The table lists the bulk modulus and band gap of 11 crystals that contain aluminium, calculated with LDA in the unnamed code. Band gaps from LDA usually fall below measured ones.

```json
[
  {"crystal": "AuAl2", "structure": "fluorite", "bulk modulus (GPa)": 121, "band gap (eV)": 0.0},
  {"crystal": "AlN", "structure": "Fm-3m", "bulk modulus (GPa)": 277, "band gap (eV)": 4.7},
  {"crystal": "AlCl3", "structure": "C2/m", "bulk modulus (GPa)": 19, "band gap (eV)": 4.9},
  {"crystal": "Al2Cu", "structure": "P4/mmm", "bulk modulus (GPa)": 106, "band gap (eV)": 0.0},
  {"crystal": "RuAl2", "structure": "Fddd", "bulk modulus (GPa)": 188, "band gap (eV)": 0.1},
  {"crystal": "Ti3Al", "structure": "P6_3/mmc", "bulk modulus (GPa)": 129, "band gap (eV)": 0.0},
  {"crystal": "Al2Cu", "structure": "I4/mcm", "bulk modulus (GPa)": 115, "band gap (eV)": 0.0},
  {"crystal": "AuAl", "structure": "P2_1/m", "bulk modulus (GPa)": 122, "band gap (eV)": 0.0},
  {"crystal": "TiAl3", "structure": "I4/mmm", "bulk modulus (GPa)": 117, "band gap (eV)": 0.0},
  {"crystal": "Ti3Al", "structure": "P-6m2", "bulk modulus (GPa)": 121, "band gap (eV)": 0.0},
  {"crystal": "AlSb", "structure": "zinc blende", "bulk modulus (GPa)": 56, "band gap (eV)": 1.1}
]
```

AlN has the highest bulk modulus in the table, 277 GPa. AlCl3 has the lowest bulk modulus, 19 GPa. Sorting by bulk modulus does not sort the crystals by band gap in any clear way.